Listed below are the density of states near the Fermi level, work function and surface energy of 16 films that contain platinum. All values were calculated with PBE using CP2K.

| crystal | crystal structure | film | DOS within 0.2 eV of the Fermi level (states/eV per atom) | work function (eV) | surface energy (J/m²) |
|---|---|---|---|---|---|
| PtBi2(100) | I4/mmm | 6.8 Å | 0.58 | 4.500 | 0.6 |
| Li2PtSb(110) | F-43m | 6.7 Å | 0.56 | 4.119 | 0.7 |
| GaPt(001) | P2_13 | 9.9 Å | 0.32 | 4.678 | 1.0 |
| Al3CuPt(11-20) | P3m1 | 4.2 Å | 0.40 | 4.628 | 1.3 |
| Pt2SiGe(100) | Pmn2_1 | 5.5 Å | 0.47 | 4.704 | 1.3 |
| Al6CuPt2(100) | I4/mmm | 8.3 Å | 0.46 | 4.394 | 1.4 |
| Al4CuPt(100) | I422 | 12.3 Å | 0.43 | 4.334 | 1.4 |
| PdPtSi2(010) | P2_1/m | 7.1 Å | 0.36 | 4.810 | 1.4 |
| NiPtSiGe(100) | Pmn2_1 | 7.1 Å | 0.46 | 4.758 | 1.4 |
| Pd2Pt(001) | I4/mmm | 5.9 Å | 2.25 | 5.037 | 1.6 |
| NiPtSi(110) | I-4m2 | 3.9 Å | 0.55 | 5.090 | 1.6 |
| PdPtSiGe(010) | Pmc2_1 | 18.5 Å | 0.41 | 4.777 | 1.7 |
| PtRh(101) | P4/mmm | 11.3 Å | 1.91 | 5.471 | 1.8 |
| PtIrSi2(010) | P2_1/m | 5.4 Å | 0.44 | 4.875 | 1.9 |
| VNiPt(110) | Imm2 | 10.8 Å | 0.98 | 5.026 | 2.1 |
| NbPt2(010) | Immm | 9.9 Å | 0.86 | 4.716 | 2.7 |

The work function ranges from 4.119 eV for Li2PtSb(110) to 5.471 eV for PtRh(101). A tendency is seen for the work function to be larger in crystals whose surface energy is higher.

This does not hold for NbPt2(010) and Pd2Pt(001). The surface energy of NbPt2(010) is higher, 2.7 J/m² against 1.6 J/m², while its work function is smaller, 4.716 eV against 5.037 eV. The mean work function is 4.452 eV for the 3 crystals that contain copper and 4.812 eV for all others in the table.